For 8 crystals that contain phosphorus, the formation energy, shear modulus and minimum optical phonon frequency were obtained from PET-MAD-S 1.6+D3(BJ) calculations carried out with UPET 0.3.1, and the results are collected in the following table.

```
crystal     structure  formation energy (eV/atom)  shear modulus (GPa)  min. optical phonon at Γ (cm⁻¹)
CuBiPCl          P3m1                      -0.298                15.84                             52.5
ZnAl2P2I2        Fmm2                      -0.499                16.15                             66.6
Ca2Mg4Bi3P         Cm                      -0.782                26.46                             47.1
In10SbAsP8         Pm                      -0.326                27.69                             31.6
Al2Ga3InP6         R3                      -0.539                45.48                             74.5
InBPN            P3m1                      -0.284                56.10                            132.7
IrPS           Pmn2_1                      -0.890               112.52                            127.0
B4P3N            Pmm2                      -0.423               167.72                            281.4
```

A higher minimum optical phonon frequency is usually accompanied by a higher shear modulus in this table. Not every pair follows the trend. CuBiPCl, whose minimum optical phonon frequency is higher than that of In10SbAsP8 (52.5 cm⁻¹ versus 31.6 cm⁻¹), has a shear modulus of 15.84 GPa, which is lower than the 27.69 GPa found for In10SbAsP8. The extremes of the shear modulus in this set are B4P3N, at 167.72 GPa, and CuBiPCl, at 15.84 GPa, the former being the highest and the latter the lowest.